Calculated gap between filled and empty levels and defect formation energy of point defects in crystals that contain carbon

The table below contains 8 point defects in crystals that contain carbon, together with their gap between filled and empty levels and defect formation energy as calculated in SIESTA 5.4.2 with PBE.

| crystal | crystal structure | defect | gap between filled and empty levels (eV) | defect formation energy (eV) |
|---|---|---|---|---|
| SiSn3C4 | P-43m | O interstitial, cell of 33 atoms | 1.230 | -0.6 |
| Si6SnC | P-42m | Cu interstitial, cell of 33 atoms | 0.000 | 0.3 |
| Ru4Ge3C | R3 | Ru vacancy (site 2 of 2), cell of 31 atoms | 0.000 | 1.3 |
| Si2CN4 | Aea2 | H interstitial, cell of 29 atoms | 0.686 | 2.2 |
| CaCN2 | R-3m | N-on-C antisite, cell of 32 atoms | 0.000 | 3.3 |
| HfSiC2 | R3m | C vacancy (next to 3 Hf and 1 Si), cell of 27 atoms | 0.324 | 1.3 |
| Na2CO3 | C2/m | C vacancy, cell of 35 atoms | 2.886 | 6.3 |
| TiSiC2 | P6_3mc | H interstitial, cell of 33 atoms | 0.000 | 0.7 |

Among these crystals, the defect formation energy of the C vacancy in Na2CO3 is the highest, at 6.3 eV. That of the O interstitial in SiSn3C4 is the lowest, at -0.6 eV. In this set of crystals, the defect formation energy does not follow the gap between filled and empty levels in any recognizable way.

The energies listed are those of neutral defects, with the pure elements as the reservoir for exchanged atoms.